# Results for crystals of three elements: elastic constant C13, elastic constant C44 and mean nearest-neighbour distance

Each of the 19 crystals of three elements in the table has its elastic constant C13, elastic constant C44 and mean nearest-neighbour distance listed, as calculated with PET-OMat-S in UPET 0.3.1.

```
crystal    structure  C13 (GPa)  C44 (GPa)  mean nearest-neighbour distance (Å)
TaCo6W        P4/mmm        176        169                                 2.53
Co6WMo        P4/mmm        190        160                                 2.53
ZrNbN2         P-3m1        185        118                                 2.28
YIn7N8        P4/mmm        114        115                                 2.33
Nb2W3Mo3        R-3m        193        115                                 2.78
Fe5Pd3Rh2     P4/mmm        134         98                                 2.65
ZrCrN2           P-6        102         89                                 2.01
Ni2PdPt         R-3m        125         75                                 2.63
HfVN2            R3m        100         58                                 2.00
Zr3WO8         P-4m2         63         57                                 2.12
In2SN           R-3m         56         41                                 2.53
In6PN5          P3m1         66         37                                 2.22
In2Pd9Sn       P-3m1         99         35                                 2.85
In4NiCu       P4/mmm         41         27                                 2.71
MgAu2C2        P-3m1         65         21                                 2.28
LaTlSe2         R-3m         24         20                                 3.12
CdPb4Se5      I4/mmm         13         12                                 2.94
HgAsSe2         R-3m         40          6                                 2.83
MgCoO2        P4/mmm          5          3                                 1.99
```

- Crystals with a higher elastic constant C13 mostly have a higher elastic constant C44 as well.
- An exception appears with Nb2W3Mo3 (elastic constant C13 193 GPa, elastic constant C44 115 GPa) and TaCo6W (elastic constant C13 176 GPa, elastic constant C44 169 GPa): the crystal with the higher elastic constant C13, Nb2W3Mo3, has the lower elastic constant C44.
- A mean elastic constant C13 of 26 GPa holds for the 3 crystals that contain selenium, compared with 107 GPa for the others.
- For the elastic constant C13, the two ends of the table are MgCoO2 at 5 GPa and Nb2W3Mo3 at 193 GPa.